Values of maximum atomic spin moment, change in volume per atom, gap between filled and empty levels and distance to the site's neighbours obtained for point defects in crystals that contain oxygen

The table below lists the maximum atomic spin moment, change in volume per atom, gap between filled and empty levels and distance to the site's neighbours of 14 point defects in crystals that contain oxygen, as calculated with r2SCAN in the unnamed plane-wave code.

```
crystal  crystal structure                      defect  max. spin moment of an atom (μB)  change in volume (%)  gap between filled and empty levels (eV)  mean distance to neighbours (Å)
LaCuO2                R-3m                    12.5% Cd                              0.15                   1.6                                     0.292                             2.13
MoO3                P2_1/c  Lu-doped, cell of 32 atoms                              0.82                   6.1                                     0.663                             2.15
SrAl4O7               C2/c   P-doped, cell of 24 atoms                              0.40                   3.6                                     1.186                             2.41
TiO2                  Pnma  In-doped, cell of 24 atoms                              0.15                   4.5                                     0.000                             2.13
ZnO            zinc blende  Ag-doped, cell of 32 atoms                              0.24                   1.7                                     0.000                             2.22
CaGe2O5                P-1  Ga-doped, cell of 32 atoms                              0.29                   1.6                                     0.000                             1.97
GeO2                P3_121                    11.1% Ni                              2.10                   0.2                                     0.518                             1.79
In2O3                 R-3c                    6.25% Au                              0.89                   0.3                                     0.639                             2.22
BiFeO3                 R3c  Cr-doped, cell of 40 atoms                              3.88                  -2.6                                     1.749                             2.10
SnO2                rutile                      25% Na                              0.78                   6.3                                     0.000                             2.24
Sr3GeO5              P-43m  Al-doped, cell of 36 atoms                              0.24                  -0.8                                     0.000                             1.77
YAlO3                  R32                     2.38% N                              0.59                   0.3                                     1.483                             2.10
SiO2              P4_12_12                     12.5% C                              1.05                  10.0                                     2.919                             1.81
ZrO2                Pca2_1   V-doped, cell of 48 atoms                              0.82                  -0.3                                     1.176                             2.12
```

- On the whole, where the maximum atomic spin moment was larger, the gap between filled and empty levels was larger too.
- Compared with YAlO3 with 2.38% N, GeO2 with 11.1% Ni had a larger maximum atomic spin moment, 2.10 μB against 0.59 μB, and yet a smaller gap between filled and empty levels, 0.518 eV against 1.483 eV, contrary to the tendency.
- In the comparison of Ga-doped CaGe2O5 with LaCuO2 with 12.5% Cd, the tendency did not hold either. Ga-doped CaGe2O5 reached the larger maximum atomic spin moment of the two (0.29 μB versus 0.15 μB), yet its gap between filled and empty levels (0.000 eV) was smaller than that of LaCuO2 with 12.5% Cd (0.292 eV).